Below are calculated net spin moment per atom outside the frozen 4f shells, lattice parameter a and formation energy for 6 crystals of space group I-43d that contain bismuth. The method throughout is PBE, and the code is VASP. The mean atomic mass column is taken from the formula, not from any of the runs.

```
crystal    net moment per atom, without frozen 4f (μB)  mean atomic mass (u)  a (Å)  formation energy (eV/atom)
Tb3Ni3Bi4                                        0.000                 148.9  9.716                      -0.561
Er3Co3Bi4                                        0.245                 151.4  9.674                      -0.324
Nd3Ni3Bi4                                        0.000                 144.5  9.867                      -0.587
Tm3Co3Bi4                                        0.235                 152.0  9.659                      -0.313
Nd3Co3Bi4                                        0.338                 144.5  9.892                      -0.367
Pr3Ni3Bi4                                        0.000                 143.5  9.910                      -0.586
```

The largest lattice parameter a belongs to Pr3Ni3Bi4, with 9.910 Å, and the smallest lattice parameter a to Tm3Co3Bi4, with 9.659 Å. Where the mean atomic mass is higher, the lattice parameter a is usually smaller.